Listed here are 12 crystals of three elements together with their density of states near the Fermi level and maximum atomic spin moment. The values were computed with r2SCAN in VASP 6.6.1. The structures used were those relaxed previously with PBEsol, a separate method. The mean atomic mass in the table is not a result of the calculations. It follows directly from the chemical formula.

\begin{tabular}{lrrrr}
\hline
crystal & structure & DOS within 0.2 eV of the Fermi level (states/eV per atom) & mean atomic mass (u) & max. spin moment of an atom (μB) \\
\hline
V3PtSi4 & Pm & 0.54 & 58 & 1.29 \\
InCoO3 & cubic perovskite & 0.27 & 44 & 0.00 \\
CoNi2Cu3 & Cm & 0.64 & 61 & 1.90 \\
MnCo2Pd & P2\_1/m & 0.84 & 70 & 3.10 \\
FeNi3B4 & Cm & 0.33 & 34 & 1.49 \\
ErNi4Au & F-43m & 1.56 & 100 & 2.77 \\
CoNi6Pt & Fm-3m & 0.80 & 76 & 1.96 \\
DyNiSb & half-Heusler & 2.43 & 114 & 4.81 \\
AlFe3H & Pm-3m & 0.50 & 39 & 2.41 \\
NiAuO2 & P6\_3/mmc & 0.39 & 72 & 1.08 \\
MgMnGe & P4/nmm & 0.50 & 51 & 2.77 \\
NdAu2Si2 & I4/mmm & 0.67 & 119 & 2.84 \\
\hline
\end{tabular}

Among these crystals the maximum atomic spin moment is largest for DyNiSb (4.81 μB) and smallest for InCoO3 (0.00 μB). In general, the maximum atomic spin moment is larger where the density of states near the Fermi level is higher. One departure from this concerns CoNi2Cu3 and MgMnGe. Although the density of states near the Fermi level of CoNi2Cu3 is higher, at 0.64 states/eV per atom against 0.50 states/eV per atom, its maximum atomic spin moment is smaller, at 1.90 μB against 2.77 μB.